**Calculated surface energy and mean nearest-neighbour distance for films with (100) faces**

Here we give calculated surface energy and mean nearest-neighbour distance for 10 films with (100) faces. All values come from MACE-MPA-0 runs in MACE.

| crystal | crystal structure | film | surface energy (J/m²) | mean nearest-neighbour distance (Å) |
|---|---|---|---|---|
| Pb5SeS4(100) | C2/m | 12.3 Å | 0.305 | 2.806 |
| SrTiO3(100) | I4/mcm | 11.0 Å | 0.876 | 2.006 |
| Fe2As(100) | P4/nmm | 3.7 Å | 1.117 | 2.461 |
| VRuN(100) | I-4m2 | 8.1 Å | 1.352 | 1.964 |
| CoNiSi4(100) | Pmmn | 7.5 Å | 1.397 | 2.303 |
| Cu5Pt(100) | C2/m | 15.7 Å | 1.449 | 2.556 |
| HfAl3(100) | I4/mmm | 3.9 Å | 1.579 | 2.783 |
| W3Si5Ge(100) | Fmm2 | 4.6 Å | 1.732 | 2.544 |
| TaNbP2(100) | Imm2 | 8.3 Å | 2.076 | 2.495 |
| Nb2MnCrP2(100) | Pmn2_1 | 3.5 Å | 2.235 | 2.407 |

For these crystals, knowing the surface energy says little about the mean nearest-neighbour distance. Of all entries, Nb2MnCrP2(100) has the highest surface energy, at 2.235 J/m², and Pb5SeS4(100) the lowest, at 0.305 J/m².